Table of band gap, electron affinity and ionisation energy for films with (11-20) faces

The following values of band gap, electron affinity and ionisation energy for 10 films with (11-20) faces are calculated, not measured. The calculations used RPBE as implemented in Quantum ESPRESSO. The geometries come from an earlier relaxation with PBE.

| crystal | crystal structure | film | band gap (eV) | electron affinity (eV) | ionisation energy (eV) |
|---|---|---|---|---|---|
| GeTe(11-20) | – | 13 Å, Ge at the surface | 0.694 | 4.0 | 4.66 |
| Mg2PCl(11-20) | P3m1 | 11.9 Å | 1.717 | 3.2 | 4.93 |
| Al5As3P2(11-20) | R3m | 8.0 Å | 1.282 | 4.2 | 5.43 |
| CdS(11-20) | wurtzite | 10.5 Å | 1.827 | 4.2 | 5.98 |
| CdGe2Te3(11-20) | – | 13 Å, Cd at the surface | 0.498 | 4.1 | 4.57 |
| Si3C(11-20) | P3m1 | 3.4 Å | 0.187 | 4.4 | 4.55 |
| Ge2SnTe3(11-20) | – | 13 Å, Sn at the surface | 0.239 | 3.8 | 3.99 |
| CdHgS2(11-20) | P3m1 | 8.4 Å | 1.378 | 4.5 | 5.86 |
| HfSiC2(11-20) | R3m | 9.9 Å | 0.813 | 2.8 | 3.59 |
| Ge2PbTe3(11-20) | – | 13 Å, Pb at the surface | 0.557 | 3.5 | 4.04 |

The largest band gap here belongs to CdS(11-20) (1.827 eV), and the smallest to Si3C(11-20) (0.187 eV). The ionisation energy and the band gap tend to go up and down together across the table.

HfSiC2(11-20) and CdGe2Te3(11-20) run against this trend. The band gap of HfSiC2(11-20) is larger (0.813 eV versus 0.498 eV), while its ionisation energy is lower (3.59 eV versus 4.57 eV). Splitting the table, the 4 crystals that contain tellurium give a mean band gap of 0.497 eV, while the others give 1.201 eV.